This table lists the distance to the site's neighbours and change in volume per atom of 12 germanium-doped crystals. All values were calculated with PET-OMat-S in UPET.

| crystal | crystal structure | defect | mean distance to neighbours (Å) | change in volume (%) |
|---|---|---|---|---|
| SiC | wurtzite | Ge-doped, cell of 36 atoms | 2.20 | 4.578 |
| MnCN2 | R-3m | Ge-doped, cell of 32 atoms | 1.77 | 2.911 |
| AlAgS2 | I-42d | Ge-doped, cell of 32 atoms | 2.37 | 0.893 |
| CoNi3MoSi7 | R3m | Ge-doped, cell of 36 atoms | 2.41 | 0.741 |
| NbSi2 | P6_422 | Ge-doped, cell of 27 atoms | 2.89 | 0.626 |
| GaAs | wurtzite | Ge-doped, cell of 36 atoms | 2.51 | 0.514 |
| AlGaIn2P4 | P3m1 | Ge-doped, cell of 32 atoms | 2.45 | 0.395 |
| GaAlN2 | P3m1 | Ge-doped, cell of 36 atoms | 1.91 | 0.259 |
| Al5GaAs6 | Cm | Ge-doped, cell of 36 atoms | 2.44 | 0.243 |
| AlN | zinc blende | Ge-doped, cell of 54 atoms | 1.90 | -0.089 |
| AlB2P3 | Cmc2_1 | Ge-doped, cell of 72 atoms | 2.37 | -0.147 |
| GaInSbAs | R3m | Ge-doped, cell of 28 atoms | 2.58 | -2.057 |

In this table, the distance to the site's neighbours and the change in volume per atom show no clear relation. Among the crystals that contain nitrogen, 3 in all, the mean distance to the site's neighbours is 1.86 Å. Among the others it is 2.47 Å. Ge-doped NbSi2 has the largest distance to the site's neighbours in the table, at 2.89 Å. Ge-doped MnCN2 has the smallest distance to the site's neighbours, at 1.77 Å.